**Calculated c-axis phonon-limited resistivity at 300 K and product of resistivity and mean free path for crystals of space group I-4m2**

The table below lists the c-axis phonon-limited resistivity at 300 K and product of resistivity and mean free path of 10 crystals of space group I-4m2, which I calculated with r2SCAN in the unnamed plane-wave code.

```
crystal	c-axis phonon-limited resistivity at 300 K (μΩ cm)	resistivity × mean free path (×10⁻¹⁶ Ω m²)
BaMgIn3	51.8	24.0
BaMgGa3	50.9	19.7
BaMgAl3	43.2	22.6
SrZnCuGe2	18.6	19.4
SrCuPdGe2	17.4	12.0
SrCuAuGe2	11.5	14.1
InAgAu2	11.1	10.8
SrCuAgGe2	8.8	14.2
InNiAu2	8.6	9.9
InAu2Pd	8.0	9.1
```

There was a general tendency for a larger product of resistivity and mean free path to go with a higher c-axis phonon-limited resistivity at 300 K. One exception was SrCuAgGe2: its product of resistivity and mean free path was larger than that of SrCuPdGe2 (14.2 ×10⁻¹⁶ Ω m² against 12.0 ×10⁻¹⁶ Ω m²), yet its c-axis phonon-limited resistivity at 300 K was lower (8.8 μΩ cm against 17.4 μΩ cm).